This data set lists the formation energy, mean nearest-neighbour distance and density of states near the Fermi level of 13 crystals of space group I4mm that contain sulfur, all calculated with PBEsol in VASP 6.6.1. Not every crystal here is known to be makeable. Calculations like these cannot settle that, and some of the crystals exist only on paper.

```
crystal	formation energy (eV/atom)	mean nearest-neighbour distance (Å)	DOS within 0.2 eV of the Fermi level (states/eV per atom)
CdSnPbS3	-0.49	2.649	0.05
Zn4PbSe2S3	-0.44	2.449	0.11
Cd4PbSe2S3	-0.47	2.679	0.12
Cd5TeSe2S2	-0.42	2.696	0.14
LaYCuS4	-1.54	2.483	0.16
SnPbSO2	-0.91	2.351	0.35
Hg4PbSe2S3	-0.13	2.684	0.36
WSnS5	-0.05	2.314	0.39
WSiS5	0.13	2.230	0.45
ZrMoS5	-0.46	2.276	0.52
HfMoS5	-0.45	2.273	0.54
Ni6SiS2	-0.46	2.249	0.56
VMoS5	-0.23	2.190	0.63
```

VMoS5 has the highest density of states near the Fermi level in this set, 0.63 states/eV per atom, while CdSnPbS3 has the lowest, 0.05 states/eV per atom. As a general tendency, the density of states near the Fermi level is lower where the mean nearest-neighbour distance is larger. Hg4PbSe2S3 and Zn4PbSe2S3 go against this tendency. The mean nearest-neighbour distance of Hg4PbSe2S3 (2.684 Å) is larger than that of Zn4PbSe2S3 (2.449 Å), yet its density of states near the Fermi level (0.36 states/eV per atom) is higher than the density of states near the Fermi level of Zn4PbSe2S3 (0.11 states/eV per atom). Averaged over the 3 crystals that contain cadmium, the density of states near the Fermi level is 0.10 states/eV per atom. For the remaining crystals the mean is 0.41 states/eV per atom. Consider Zn4PbSe2S3 0.11 states/eV per atom, Cd4PbSe2S3 0.12 states/eV per atom, Hg4PbSe2S3 0.36 states/eV per atom. Here a single element moves down its group, and the density of states near the Fermi level goes up with every step. With a mean nearest-neighbour distance of 2.679 Å for Cd4PbSe2S3 and 2.684 Å for Hg4PbSe2S3, the two are close in this respect. Their density of states near the Fermi level, however, differs clearly, at 0.12 states/eV per atom against 0.36 states/eV per atom.